# Computed band gap, density, formation energy and mean nearest-neighbour distance of crystals that contain caesium

The band gap, density, formation energy and mean nearest-neighbour distance in the following table were computed in VASP with r2SCAN, for 11 crystals that contain caesium. Whether every one of these crystals can be made is not something these calculations can tell us, and a few exist only on paper.

```
crystal                     band gap (eV)  density (g/cm³)  formation energy (eV/atom)  mean nearest-neighbour distance (Å)
Cs2SiF6 (Fm-3m)                      8.13             3.89                      −3.430                               2.0312
CsAsF6 (R-3)                         6.58             4.01                      −2.666                               1.9163
CsCaBr3 (cubic perovskite)           5.19             3.68                      −2.366                               3.0928
Cs3InBr6 (Fm-3m)                     3.39             3.75                      −1.743                               3.0676
Cs2AlTlCl6 (P4/mmm)                  0.00             3.62                      −1.682                               2.7629
CsI3 (Pnma)                          2.11             4.26                      −1.137                               3.1576
Cs5KS6 (Amm2)                        1.89             3.21                      −1.130                               2.7739
CsRbS (P4/nmm)                       2.46             3.48                      −1.130                               3.2631
Cs2AlAuI6 (P4/mmm)                   0.00             5.22                      −1.105                               3.0572
Cs2Pd2PtSe4 (Fmmm)                   1.24             6.15                      −0.866                               2.7696
CsKNa2Au4 (Pmmm)                     0.00             7.61                      −0.284                               3.1407
```

The band gap and the formation energy mostly move in opposite directions here: when the band gap is larger, the formation energy tends to be lower. Compare Cs5KS6 and Cs2AlTlCl6: the band gap is larger for Cs5KS6 (1.89 eV, against 0.00 eV), but the formation energy is higher (−1.130 eV/atom, against −1.682 eV/atom).